### Ionisation energy, mean nearest-neighbour distance, minimum direct gap and electron affinity of films with (100) faces

Here are 15 films with (100) faces together with their ionisation energy, mean nearest-neighbour distance, minimum direct gap and electron affinity. These values are calculated, not measured: the method is PBE, and the program is GPAW.

\begin{tabular}{lrrrrrr}
\hline
crystal & crystal structure & film & ionisation energy (eV) & mean nearest-neighbour distance (Å) & minimum direct gap (eV) & electron affinity (eV) \\
\hline
HfO2(100) & P4\_2/nmc & 12.6 Å & 5.47 & 2.07 & 3.56 & 1.92 \\
ZrGeO4(100) & I-4m2 & 3.9 Å & 7.73 & 1.88 & 3.26 & 4.60 \\
ZrO2(100) & – & 9 Å, Zr at the surface & 5.06 & 2.06 & 3.07 & 2.16 \\
Sr2ZrTiO6(100) & I4/m & 11.4 Å & 6.03 & 2.06 & 2.99 & 3.06 \\
CsNa2BO3(100) & Pmmn & 11.7 Å & 3.98 & 1.88 & 2.29 & 1.78 \\
GeO2(100) & rutile & 8.9 Å & 8.38 & 1.88 & 1.92 & 6.45 \\
GaAlAs2(100) & P-4m2 & 14.3 Å & 5.10 & 2.48 & 1.16 & 4.25 \\
AlGa4As5(100) & I-4 & 9.1 Å & 4.51 & 2.52 & 1.07 & 3.60 \\
In2AsP(100) & Pmn2\_1 & 8.6 Å & 5.07 & 2.58 & 1.00 & 4.06 \\
YTeF(100) & P4/nmm & 10.1 Å & 4.38 & 2.60 & 0.97 & 3.40 \\
GaInTeSe(100) & C2 & 12.7 Å & 5.09 & 2.68 & 0.96 & 4.29 \\
Cs2Se3(100) & Cmc2\_1 & 12.2 Å & 4.41 & 2.88 & 0.90 & 3.51 \\
TeSe(100) & C2 & 22.0 Å & 5.27 & 2.58 & 0.77 & 4.62 \\
Mg6SiGeSn(100) & Imm2 & 4.6 Å & 3.81 & 2.72 & 0.49 & 3.32 \\
Ga5Sb4As(100) & Imm2 & 6.5 Å & 4.70 & 2.61 & 0.40 & 4.49 \\
\hline
\end{tabular}

Here the two properties run against each other: where the minimum direct gap is larger, the mean nearest-neighbour distance is usually smaller. An exception appears with HfO2(100) and CsNa2BO3(100). Although HfO2(100) has the larger minimum direct gap (3.56 eV against 2.29 eV), its mean nearest-neighbour distance of 2.07 Å is larger than the 1.88 Å of CsNa2BO3(100). The same kind of exception turns up again for Cs2Se3(100) and Ga5Sb4As(100). Here Cs2Se3(100) has the larger minimum direct gap, 0.90 eV against 0.40 eV for Ga5Sb4As(100), yet its mean nearest-neighbour distance of 2.88 Å is larger than the 2.61 Å found for Ga5Sb4As(100).